Here we collect the electron affinity and mean nearest-neighbour distance of 13 single layers that contain tellurium. The values come from calculations with PBEsol, run in GPAW.

```
crystal	electron affinity (eV)	mean nearest-neighbour distance (Å)
AlTe	3.34	2.613
Ge4Te2SeS	3.38	2.555
W2MoTe6	3.63	2.703
Al2TeSe	3.78	2.519
Ga4TeSeS2	3.85	2.436
CuTe2I	4.17	2.538
ScSnSbTe4	4.26	2.921
InSiTeS2	4.27	2.321
GaIn5Te5Se	4.31	2.716
PbSb2Te4	4.34	3.056
SnBi2Te4	4.38	3.076
PbBi2Te4	4.42	3.107
BaSb2Te4	4.56	3.107
```

The smallest electron affinity belongs to AlTe (3.34 eV). The largest belongs to BaSb2Te4 (4.56 eV). Crystals with a larger electron affinity mostly have a larger mean nearest-neighbour distance as well. InSiTeS2 and AlTe go against this trend. InSiTeS2 has the larger electron affinity of the two, 4.27 eV against 3.34 eV. Yet its mean nearest-neighbour distance is smaller: 2.321 Å against 2.613 Å. ScSnSbTe4 and InSiTeS2 have nearly the same electron affinity, 4.26 eV and 4.27 eV. Their mean nearest-neighbour distance differs clearly: 2.921 Å against 2.321 Å. We can split the table in two. The 3 crystals that contain antimony average 4.39 eV in electron affinity. The others average 3.95 eV.